### Table of degree of spin polarisation near the Fermi level and maximum atomic spin moment for crystals of the Cu3Au type

Calculations with PBE in PySCF give the degree of spin polarisation near the Fermi level and maximum atomic spin moment of 6 crystals of the Cu3Au type. The table collects the results. The geometries were not relaxed with the same method. They had been relaxed with PBEsol in advance. The mean atomic mass in the table was not computed. It is fixed by the chemical formula.

```
crystal	degree of spin polarisation (%)	max. spin moment of an atom (μB)	mean atomic mass (u)
Co3Ir	28.5	1.499	92
MnNi3	5.3	3.397	58
MnPt3	25.1	4.075	160
GdPt3	2.2	6.957	186
Fe3Si	62.1	2.160	49
GaFe3	35.0	2.365	59
```

- The degree of spin polarisation near the Fermi level spans a range from 2.2 % for GdPt3 to 62.1 % for Fe3Si.
- On the whole, the degree of spin polarisation near the Fermi level is lower where the maximum atomic spin moment is larger. This is a tendency, not a law.
- Compare MnPt3 and MnNi3. The maximum atomic spin moment of MnPt3 is larger, at 4.075 μB against 3.397 μB. Yet its degree of spin polarisation near the Fermi level is higher: 25.1 % against 5.3 %.